Table of density and volume per atom for 10 crystals that contain oxygen. The calculations were done in UPET 0.3.1 with PET-OMAD-S. The column for mean atomic mass is just taken from the formula, no calculation involved.

| crystal | mean atomic mass (u) | density (g/cm³) | volume per atom (Å³) |
|---|---|---|---|
| CrTeO6 (P4mm) | 34 | 4.220 | 13.6 |
| Al2Ga2GeO8 (C2/m) | 30 | 4.878 | 10.3 |
| SiO2 (Ima2) | 20 | 1.831 | 18.2 |
| In6MoO12 (R-3) | 51 | 6.924 | 12.3 |
| Hf3SiO8 (Pmmm) | 58 | 9.626 | 9.9 |
| WMoO6 (R-3m) | 47 | 5.691 | 13.7 |
| RbO (P6_3/mmc) | 51 | 4.115 | 20.5 |
| Li8HfO6 (R-3) | 22 | 4.183 | 8.7 |
| TiSi2O6 (C2) | 22 | 2.478 | 14.9 |
| Sr2Ca2As2O (Cmm2) | 60 | 4.090 | 24.4 |

Sr2Ca2As2O comes out with the largest volume per atom, 24.4 Å³. The smallest volume per atom belongs to Li8HfO6, at 8.7 Å³. In most cases the crystal with the larger volume per atom has the lower density. Compare In6MoO12 with Li8HfO6: volume per atom is 12.3 Å³ and 8.7 Å³, density is 6.924 g/cm³ and 4.183 g/cm³. So In6MoO12 has the larger volume per atom but the higher density. Although the atoms of In6MoO12 take up more room than those of Li8HfO6, In6MoO12 is the denser one. Its mean atomic mass is 51 u compared with 22 u, and that more than makes up for the larger volume.